## A look at the lattice parameters a of crystals of the NiAs type

Using VASP 6.6.1 and LDA, I worked out the lattice parameters a of 16 crystals of the NiAs type. The results are gathered in the table. No calculation lies behind the mean atomic mass. The formula fixes it.

| crystal | a (Å) | mean atomic mass (u) |
|---|---|---|
| PtBi | 4.337 | 202.0 |
| CuSn | 4.076 | 91.1 |
| TiSb | 3.950 | 84.8 |
| CrSb | 3.897 | 86.9 |
| SiSn | 3.798 | 73.4 |
| GaSi | 3.791 | 48.9 |
| NiSe | 3.626 | 68.8 |
| TiAs | 3.587 | 61.4 |
| AlP | 3.554 | 29.0 |
| GaP | 3.538 | 50.3 |
| TiP | 3.425 | 39.4 |
| LaH | 3.416 | 70.0 |
| NiS | 3.386 | 45.4 |
| RuSi | 3.296 | 64.6 |
| VP | 3.067 | 41.0 |
| TiN | 2.890 | 30.9 |

The lattice parameters a range from 2.890 Å for TiN up to 4.337 Å for PtBi. The mean atomic mass and the lattice parameter a largely move in step: the higher the one, the larger the other, as a rule. The tendency does not hold for LaH compared with GaSi. Although the mean atomic mass of LaH is higher (70.0 u against 48.9 u), its lattice parameter a, 3.416 Å, is smaller than the 3.791 Å of GaSi. Consider TiN 2.890 Å, TiP 3.425 Å, TiAs 3.587 Å, TiSb 3.950 Å. Each step swaps one element for the next one down its group, and each step brings a rise in lattice parameter a.